Here are the distance to the site's neighbours and substitution energy of 7 point defects in crystals that contain lithium. None of these values is taken from experiment: each comes from my own MACE-MPA-0 calculation in MACE.

```
crystal      crystal structure                      defect  mean distance to neighbours (Å)  substitution energy (eV)
LiB2C4                    Cmmm  Al-doped, cell of 28 atoms                            2.034                      2.02
Li2NbBiO6                  R-3  Sn-doped, cell of 40 atoms                            2.087                     −1.41
NaLiFe2As2                P4mm   P-doped, cell of 24 atoms                            2.187                     −0.67
Li8AlGa3Rh4              P-43m  Cd-doped, cell of 32 atoms                            2.727                      1.01
Li3LaMn2                P6/mmm   Y-doped, cell of 36 atoms                            3.006                      0.02
Li7Sn2                    Cmmm  In-doped, cell of 36 atoms                            3.055                      0.81
LiCdC12                 P6/mmm  Hg-doped, cell of 56 atoms                            4.050                      0.21
```

Sorting the crystals by distance to the site's neighbours does not bring their substitution energy into any recognisable order. The substitution energy ranges from −1.41 eV for Sn-doped Li2NbBiO6 up to 2.02 eV for Al-doped LiB2C4.